Calculated volume per atom, density and formation energy for crystals that contain lead

We calculated the volume per atom, density and formation energy of 13 crystals that contain lead with PBEsol, using GPAW. The results are listed below. Mean atomic masses need no calculation of the kind above. They are read off the chemical formula.

| crystal | structure | volume per atom (Å³) | mean atomic mass (u) | density (g/cm³) | formation energy (eV/atom) |
|---|---|---|---|---|---|
| AgSiPb | P6_3/mmc | 20.9 | 114.38 | 9.1 | 0.442 |
| SiGePb4C2 | Pm | 24.2 | 119.19 | 8.2 | 1.045 |
| Ge3PbTe4 | Pm-3m | 27.8 | 116.94 | 7.0 | −0.104 |
| ZnPbSe2 | I4/mcm | 22.7 | 107.63 | 7.9 | −0.472 |
| Si3Sn2Pb3 | P3m1 | 30.6 | 117.91 | 6.4 | 0.304 |
| HgPbBi2 | P3m1 | 38.6 | 206.44 | 8.9 | 0.213 |
| Sr3PbF8 | Pm-3m | 16.2 | 51.84 | 5.3 | −3.537 |
| TaFePb2O6 | Pmna | 12.6 | 74.72 | 9.9 | −1.786 |
| Si3Ge2PbC2 | Amm2 | 17.0 | 57.59 | 5.6 | 0.486 |
| RhPb2 | I4/mcm | 21.6 | 172.44 | 13.2 | −0.109 |
| Fe6Si3SnPb2 | P3m1 | 15.1 | 79.37 | 8.7 | −0.041 |
| Sc2ZnPb | P4/mmm | 20.5 | 90.62 | 7.3 | −0.382 |
| Si3Pb3N8 | P-6 | 13.7 | 58.42 | 7.1 | 0.058 |

The volume per atom ranges from 12.6 Å³ for TaFePb2O6 to 38.6 Å³ for HgPbBi2. Compared pair by pair, the crystal whose mean atomic mass is higher usually has the larger volume per atom too. The tendency does not hold for TaFePb2O6 and Sr3PbF8. Although TaFePb2O6 has a higher mean atomic mass (74.72 u against 51.84 u), its volume per atom of 12.6 Å³ is smaller than the 16.2 Å³ of Sr3PbF8.